Calculated values of volume per atom and density follow for 6 crystals that contain rhodium. Method: PBEsol+D3(BJ). Program: VASP. Mean atomic mass is not a calculated result. It follows from the formula.

| crystal | structure | mean atomic mass (u) | volume per atom (Å³) | density (g/cm³) |
|---|---|---|---|---|
| AlRh | CsCl type | 65 | 12.75 | 8.46 |
| LaRh3B2 | P6/mmm | 78 | 13.00 | 9.99 |
| RhRu | WC type | 102 | 13.11 | 12.92 |
| Rh3Ir | Cu3Au type | 125 | 13.32 | 15.61 |
| LaRh3C | Pm-3m | 92 | 14.39 | 10.61 |
| Sr2Rh | antifluorite | 93 | 29.48 | 5.22 |

Crystals with a higher density mostly have a higher mean atomic mass as well. LaRh3B2 and Sr2Rh are an exception. The density of LaRh3B2, 9.99 g/cm³, exceeds that of Sr2Rh, 5.22 g/cm³, yet the mean atomic mass of LaRh3B2 is lower: 78 u against 93 u. More room per atom makes Sr2Rh less dense than LaRh3B2: 29.48 Å³, compared with 13.00 Å³. That outweighs the greater mean atomic mass of Sr2Rh, since density is mean atomic mass divided by volume per atom.